**Crystals that contain gallium: band gaps**

The following table gives band gaps for 20 crystals that contain gallium. These are calculated values, obtained with GPAW 26.7.0 at the PBEsol+D3(BJ) level. The crystal structures were relaxed beforehand with r2SCAN. The mean atomic mass is derived from the formula, not from the calculations.

```
crystal,structure,band gap (eV),mean atomic mass (u)
Mg2AlGaAu4,P-6m2,0.00,116.65
Ga4In2Sb3N3,Cm,0.00,76.32
GaIn3Te4,Pmmm,0.00,115.57
LiGaPb2O6,P-31m,0.00,58.71
LiGaTe2,P3m1,0.00,82.97
GaHgSbTe,R3m,0.00,129.92
Ga4Sb3P,Pmm2,0.00,84.39
GaSb,zinc blende,0.00,95.74
GaInAsP,Cm,0.36,72.61
Ga2SeS2,Imm2,0.50,56.51
Ga6As5P,P3m1,0.61,68.66
Ga5As4P,Imm2,0.69,67.93
Al2GaInAs2P2,Cm,0.86,56.29
Al4GaSb5,Imm2,0.91,78.65
Al3Ga3In2N8,Pm,1.07,39.49
Ga2O3,R3m,1.97,37.49
Ga2O3,P6_3/mmc,2.12,37.49
ZnAlGaS4,I-4,2.81,41.48
Ga2O3,R-3c,2.81,37.49
GaAlN2,P-4m2,2.88,31.18
```

Averaged over the 4 crystals that contain oxygen, the band gap is 1.73 eV. For the others the mean is 0.67 eV. A higher mean atomic mass tends to go with a smaller band gap, although not in every case. Al4GaSb5 and LiGaPb2O6 are an exception: the mean atomic mass of Al4GaSb5 is higher (78.65 u against 58.71 u), but its band gap of 0.91 eV is larger than that of LiGaPb2O6 (0.00 eV). ZnAlGaS4 and Ga2O3 (R3m) should be flagged as well. In spite of the higher mean atomic mass of ZnAlGaS4 (41.48 u, compared with 37.49 u for Ga2O3 (R3m)), the band gap of ZnAlGaS4 is larger, at 2.81 eV against 1.97 eV. The calculations do not indicate which of these crystals can be made. Some have so far been described only on paper.